## Calculated formation energy and mean nearest-neighbour distance of crystals of space group I-4 that contain lead

For 12 crystals of space group I-4 that contain lead, the formation energy and mean nearest-neighbour distance were calculated with r2SCAN using VASP, and the results are collected in the following table.

```
crystal     formation energy (eV/atom)  mean nearest-neighbour distance (Å)
SiSnPb2Sb4                       0.196                               2.9270
Ge5SnPb4                         0.189                               2.7037
SiSnPb2P4                        0.022                               2.4531
SiSnPb2As4                       0.008                               2.5488
ZnCdPb2As4                      -0.096                               2.5594
Cd2GePbAs4                      -0.108                               2.5358
CuAgHgPbS4                      -0.246                               2.3871
CaMgPb2P4                       -0.266                               2.6178
ZnSnPbSe4                       -0.491                               2.5664
AgPbBO4                         -1.293                               1.6846
BaCaWPbO6                       -2.637                               2.1201
CaZrTiPbO6                      -3.079                               2.0953
```

The formation energy and the mean nearest-neighbour distance broadly rise together. Where the formation energy is higher, the mean nearest-neighbour distance is usually larger too. A counterexample is provided by SiSnPb2P4, whose formation energy of 0.022 eV/atom is higher than the -0.266 eV/atom of CaMgPb2P4, while its mean nearest-neighbour distance of 2.4531 Å is smaller than that of CaMgPb2P4, which is 2.6178 Å.